**Single layers that contain sulfur: effective hole mass and ionisation energy**

For each of 6 single layers that contain sulfur, the table gives effective hole mass and ionisation energy. The values come from calculations with rev-vdW-DF2, carried out in CP2K. Structures: relaxed with PBE+D3(BJ) prior to the calculations reported here.

| crystal | hole mass (mₑ) | ionisation energy (eV) |
|---|---|---|
| PtS2 | 1.8 | 6.4 |
| ZrHf2Ti2S10 | 0.2 | 6.4 |
| Hf2TiS6 | 0.2 | 6.3 |
| Hf3Se2S4 | 0.2 | 6.1 |
| ZrHf2Se4S2 | 0.2 | 5.9 |
| WS2 | 0.4 | 5.8 |

In this set, the ionisation energy shows no clear dependence on the effective hole mass.